The table collects PBEsol results from ABINIT 10.8.3 for the defect formation energy and maximum gap near the Fermi level of 10 point defects in crystals that contain hafnium.

| crystal | crystal structure | defect | defect formation energy (eV) | max. gap near the Fermi level (eV) |
|---|---|---|---|---|
| HfPtSi | half-Heusler | Si vacancy, cell of 23 atoms | 3.9 | 0.6 |
| HfTiPb2O6 | P4mm | O vacancy (next to 1 Hf and 1 Ti), cell of 29 atoms | 5.0 | 1.2 |
| Hf3Si3N8 | R3 | Si vacancy, cell of 27 atoms | 6.8 | 1.7 |
| HfGeO4 | Cmmm | O vacancy (next to 1 Ge and 2 Hf), cell of 23 atoms | 5.1 | 1.7 |
| ZrHf2TiO8 | P-42m | O vacancy (4-fold site), cell of 23 atoms | 5.8 | 2.5 |
| Zr3HfO8 | Amm2 | Zr vacancy (site 2 of 2), cell of 23 atoms | 17.0 | 3.4 |
| ZrHf3O8 | I-42m | Hf vacancy (site 1 of 2), cell of 23 atoms | 17.0 | 3.6 |
| ZrHfO4 | Pc | H interstitial, cell of 25 atoms | 2.0 | 3.8 |
| ZrHfSi2O8 | I-4m2 | Zr-on-Si antisite (site 1 of 2), cell of 36 atoms | 1.7 | 4.7 |
| Cs2HfF6 | P-3m1 | F vacancy, cell of 26 atoms | 6.5 | 5.7 |

With 5.7 eV, the F vacancy in Cs2HfF6 tops the table in maximum gap near the Fermi level, and the Si vacancy in HfPtSi comes last with 0.6 eV. The maximum gap near the Fermi level and the defect formation energy show no clear relation in this table. The mean maximum gap near the Fermi level is 3.6 eV among the 5 crystals that contain zirconium and 2.2 eV among the others.

The energies given here are for neutral defects, with the pure elements as the source and sink of atoms.